### Crystals that contain scandium: bulk modulus, elastic constant C44 and density of states near the Fermi level

Calculated bulk modulus, elastic constant C44 and density of states near the Fermi level for 10 crystals that contain scandium are given in the table. The calculations used LDA as implemented in Quantum ESPRESSO 7.5.

| crystal | structure | bulk modulus (GPa) | C44 (GPa) | DOS within 0.2 eV of the Fermi level (states/eV per atom) |
|---|---|---|---|---|
| ScH2 | fluorite | 109.12 | 85.76 | 0.23 |
| LaSc3B | Pm-3m | 68.23 | 18.30 | 1.40 |
| ScAlCu2 | Heusler | 131.71 | 79.81 | 0.38 |
| ScN | rock salt | 229.11 | 175.46 | 0.03 |
| ScPd2Sn | Heusler | 155.98 | 71.32 | 0.48 |
| Sc3AlN | Pm-3m | 124.88 | 91.96 | 0.44 |
| Sc3AuN | Pm-3m | 139.90 | 61.80 | 1.32 |
| ScCd | CsCl type | 86.27 | 67.23 | 1.11 |
| ScGaNi2 | Heusler | 163.41 | 79.08 | 0.58 |
| ScPt2 | cubic Laves | 218.14 | 123.15 | 0.81 |

At the upper end of the density of states near the Fermi level values is LaSc3B with 1.40 states/eV per atom. At the lower end is ScN with 0.03 states/eV per atom. The density of states near the Fermi level and the elastic constant C44 broadly move in opposite directions. Crystals with a higher density of states near the Fermi level mostly have a lower elastic constant C44. Compare ScPt2 with ScAlCu2. The density of states near the Fermi level is 0.81 states/eV per atom for ScPt2 and 0.38 states/eV per atom for ScAlCu2, so it is higher for ScPt2, yet the elastic constant C44 of ScPt2, 123.15 GPa, is higher than the 79.81 GPa of ScAlCu2.